**Effective electron mass and minimum direct gap for crystals of space group P3m1**

Calculations with LAK in VASP supplied the effective electron mass and minimum direct gap shown here for 10 crystals of space group P3m1. All crystal structures had been relaxed with PBE before these calculations. Only the formula is needed for the mean atomic mass, so it is not a result of the calculations.

```
crystal     electron mass (mₑ)  minimum direct gap (eV)  mean atomic mass (u)
MgZn2SeS2                 0.22                    2.648                    50
Al2GaSb2As                0.10                    0.709                    74
La3YO6                    1.22                    4.522                    60
LaScO3                    1.01                    4.203                    46
Si3Sn2C5                  0.41                    2.538                    38
SnPb2Se2S                 0.18                    0.686                   121
Be2CdHgSe4                0.15                    1.277                    81
AlGaInP3                  0.18                    1.843                    51
Be2CdHgTe4                0.13                    1.202                   105
Cd3Sn3Se5S                0.82                    1.153                    93
```

Among all entries, La3YO6 shows the largest effective electron mass (1.22 mₑ) and Al2GaSb2As the smallest (0.10 mₑ). Minimum direct gap and effective electron mass tend to rise together here: where the minimum direct gap is larger, the effective electron mass is usually larger too. For AlGaInP3 (minimum direct gap 1.843 eV, effective electron mass 0.18 mₑ) and Cd3Sn3Se5S (minimum direct gap 1.153 eV, effective electron mass 0.82 mₑ), the tendency fails: the larger minimum direct gap belongs to AlGaInP3, yet its effective electron mass is smaller.